Crystals that contain nickel compared by densities

This table collects 10 crystals that contain nickel together with their densities. The values come from calculations with PBE, run in VASP. Unlike the other columns, the mean atomic mass is not calculated from the crystal structure but from the formula alone.

| crystal | structure | mean atomic mass (u) | density (g/cm³) |
|---|---|---|---|
| Al3Ni2Cu2 | C2/m | 46 | 6.1 |
| Fe5Ni | Cmmm | 56 | 8.0 |
| ZnAl2FeNi2 | Pm | 49 | 6.7 |
| FeNi2Rh | Pmm2 | 69 | 9.5 |
| Li3AlNi3O8 | R-3m | 23 | 4.3 |
| NiSi | CsCl type | 43 | 6.3 |
| CrTl2Ni3Se4 | P-4m2 | 95 | 7.3 |
| YZr2Al3Ni3 | Amm2 | 59 | 5.8 |
| NiPdSi | P3m1 | 64 | 8.0 |
| MgInNi2 | Heusler | 64 | 7.2 |

The density runs from 4.3 g/cm³ for Li3AlNi3O8 up to 9.5 g/cm³ for FeNi2Rh. There is a tendency here: a higher density usually goes along with a higher mean atomic mass. Fe5Ni and MgInNi2 go against this. With 8.0 g/cm³, Fe5Ni has the higher density (for MgInNi2 it is 7.2 g/cm³), but the mean atomic mass of Fe5Ni, 56 u, is lower than that of MgInNi2, 64 u. You might expect the crystal with heavier atoms to be denser. For MgInNi2 and Fe5Ni it goes the other way, because the atoms of MgInNi2 take up more room (14.839 Å³ against 11.626 Å³). Density is simply mean atomic mass divided by volume per atom, so the volume wins here. ZnAl2FeNi2 and YZr2Al3Ni3 are another exception: ZnAl2FeNi2 has the higher density (6.7 g/cm³ against 5.8 g/cm³), yet its mean atomic mass is lower than that of YZr2Al3Ni3 (49 u against 59 u). Each atom in YZr2Al3Ni3 takes up 16.770 Å³, while each atom in ZnAl2FeNi2 takes up 12.010 Å³. This difference in volume is why YZr2Al3Ni3 is less dense, even with its heavier atoms. The crystals that contain aluminium, 4 in all, have a mean density of 5.7 g/cm³, while the other crystals have a mean of 7.7 g/cm³.